For this table we calculated the band gaps of 9 crystals of space group Cm, using HSE06@PBE as implemented in GPAW. Before these calculations, the crystal structures had been relaxed with r2SCAN. Keep in mind that the mean atomic mass comes from the chemical formula, not from the calculations.

```json
[
  {"crystal": "AlGa3B2N6", "mean atomic mass (u)": 28.5, "band gap (eV)": 4.1},
  {"crystal": "Al3Ga2InN6", "mean atomic mass (u)": 34.9, "band gap (eV)": 3.2},
  {"crystal": "Al3GaS6", "mean atomic mass (u)": 34.3, "band gap (eV)": 2.7},
  {"crystal": "Mg5HgTe6", "mean atomic mass (u)": 90.6, "band gap (eV)": 2.4},
  {"crystal": "Zn5CdO6", "mean atomic mass (u)": 44.6, "band gap (eV)": 2.1},
  {"crystal": "Zn4Te3S", "mean atomic mass (u)": 84.5, "band gap (eV)": 1.5},
  {"crystal": "In4Te5O", "mean atomic mass (u)": 111.3, "band gap (eV)": 1.3},
  {"crystal": "Cd3Te2Se", "mean atomic mass (u)": 111.9, "band gap (eV)": 1.0},
  {"crystal": "SnPb2Te2Se", "mean atomic mass (u)": 144.5, "band gap (eV)": 0.7}
]
```

If you sort by band gap, AlGa3B2N6 comes out on top with 4.1 eV, while SnPb2Te2Se sits at the bottom with 0.7 eV. There is a general trend in the table for the band gap to be smaller where the mean atomic mass is higher. The trend does not hold for Al3Ga2InN6 and Al3GaS6. Al3Ga2InN6 has a higher mean atomic mass than Al3GaS6 (34.9 u and 34.3 u). Its band gap of 3.2 eV is still larger than the 2.7 eV of Al3GaS6. Averaged over the 3 crystals that contain gallium, the band gap is 3.3 eV. For the remaining crystals it is 1.5 eV.